Exercise: surface energy, mean nearest-neighbour distance and density of states near the Fermi level across films that contain silicon

The table below lists the calculated surface energy, mean nearest-neighbour distance and density of states near the Fermi level of 11 films that contain silicon, obtained with r2SCAN in the unnamed plane-wave code.

| crystal | crystal structure | film | surface energy (J/m²) | mean nearest-neighbour distance (Å) | DOS within 0.2 eV of the Fermi level (states/eV per atom) |
|---|---|---|---|---|---|
| CoNiSi2(010) | Pmc2_1 | 23.0 Å | 3.3 | 2.2457 | 0.3 |
| W2SiC(11-20) | P-6m2 | 8.9 Å | 2.7 | 2.2108 | 0.4 |
| CoNiSi4(110) | C2/m | 10.8 Å | 2.0 | 2.2759 | 0.4 |
| TiSi2(110) | Fddd | 4.1 Å | 2.0 | 2.4324 | 0.4 |
| Sc2Pt3Si2(010) | Pbam | 4.3 Å | 1.9 | 2.5155 | 0.6 |
| RuSi(110) | CsCl type | 8.2 Å | 1.7 | 2.4694 | 0.4 |
| PdPtSiGe(010) | Pmc2_1 | 18.3 Å | 1.6 | 2.4448 | 0.3 |
| LaNiSi(100) | I4_1md | 10.5 Å | 1.4 | 2.5467 | 0.7 |
| Pt2Si3(0001) | P6_3/mmc | 18.2 Å | 1.3 | 2.4400 | 0.3 |
| TiSi(010) | Cmmm | 8.2 Å | 1.2 | 2.6395 | 0.8 |
| BaSi2(11-20) | CdI2 type | 6.1 Å | 0.6 | 2.7670 | 0.5 |

As a rule, though not without exceptions, a higher surface energy goes with a smaller mean nearest-neighbour distance in this table. Compare Sc2Pt3Si2(010) with Pt2Si3(0001). With 1.9 J/m² against 1.3 J/m², Sc2Pt3Si2(010) has the higher surface energy, and still its mean nearest-neighbour distance is larger: 2.5155 Å against 2.4400 Å. The surface energy ranges from 0.6 J/m² for BaSi2(11-20) up to 3.3 J/m² for CoNiSi2(010).